Crystals of three elements compared by Poisson's ratio and elastic constant C11

For 13 crystals of three elements we calculated the Poisson's ratio and elastic constant C11 with r2SCAN, running the unnamed code, and the results are summarised below.

```
crystal	Poisson's ratio	C11 (GPa)
ZnGeSb2 (I-42d)	0.248	82.5
BaAlSi (P-6m2)	0.189	121.8
Zn5Se2S3 (I-4m2)	0.302	126.6
LaGa3Rh (I4mm)	0.344	133.4
Pt4GeTe5 (R-3m)	0.318	162.9
Ti2Al5W (P4/mmm)	0.263	190.8
TiAlCu (half-Heusler)	0.277	198.7
TiTaGe2 (R-3m)	0.309	214.9
Ta2CuRu (I4/mmm)	0.382	254.6
LaRu3B2 (P6/mmm)	0.300	368.0
ScAl3O6 (R3)	0.265	434.8
AlCo2W (P4/mmm)	0.244	487.6
TaV2N3 (R32)	0.208	642.0
```

Of these crystals, TaV2N3 has the highest elastic constant C11, at 642.0 GPa, whilst ZnGeSb2 has the lowest elastic constant C11, at 82.5 GPa. The elastic constant C11 and the Poisson's ratio do not appear to be related here in any clear way.